# Computed elastic constant C44 and mean nearest-neighbour distance across crystals that contain scandium

We report the elastic constant C44 and mean nearest-neighbour distance of 7 crystals that contain scandium, calculated at the optB88-vdW level with SIESTA 5.4.2.

| crystal | C44 (GPa) | mean nearest-neighbour distance (Å) |
|---|---|---|
| ScP (rock salt) | 51.8 | 2.65 |
| ScAlInN3 (P3m1) | 103.4 | 2.20 |
| Sc4GeTe7 (P-3m1) | 22.9 | 2.91 |
| YScAlN3 (P3m1) | 120.5 | 2.23 |
| ScBi (rock salt) | 23.4 | 3.01 |
| ScS (rock salt) | 36.0 | 2.61 |
| ScSb (rock salt) | 26.6 | 2.94 |

The elastic constant C44 ranges from 22.9 GPa for Sc4GeTe7 to 120.5 GPa for YScAlN3. The elastic constant C44 and the mean nearest-neighbour distance broadly move in opposite directions: where the elastic constant C44 is higher, the mean nearest-neighbour distance is mostly smaller. Compare ScP and ScS: the elastic constant C44 is higher for ScP (51.8 GPa against 36.0 GPa), while the mean nearest-neighbour distance of ScP is larger (2.65 Å against 2.61 Å).